# Exercise: density of states near the Fermi level and lattice parameter c across crystals of the WC type

The table below lists the calculated density of states near the Fermi level and lattice parameter c of 7 crystals of the WC type, obtained with PBE in ABINIT 10.8.3.

```
crystal	DOS within 0.2 eV of the Fermi level (states/eV per atom)	c (Å)
MoC	0.216	2.8264
InN	0.189	2.9501
NbP	0.265	3.3398
AlSb	0.526	5.0026
GaSb	0.493	5.0627
InSb	0.530	5.5551
SnSb	0.531	5.6701
```

The density of states near the Fermi level ranges from 0.189 states/eV per atom for InN up to 0.531 states/eV per atom for SnSb. Lattice parameter c and density of states near the Fermi level tend to move together here, a larger lattice parameter c mostly coming with a higher density of states near the Fermi level. InN runs against this trend. Its lattice parameter c is larger than that of MoC (2.9501 Å against 2.8264 Å), yet its density of states near the Fermi level is lower (0.189 states/eV per atom against 0.216 states/eV per atom). Moving one element down its group yields AlSb 0.526 states/eV per atom, GaSb 0.493 states/eV per atom, InSb 0.530 states/eV per atom, but the density of states near the Fermi level does not rise or fall consistently along it. The 4 crystals that contain antimony have a mean density of states near the Fermi level of 0.520 states/eV per atom. The others average 0.223 states/eV per atom.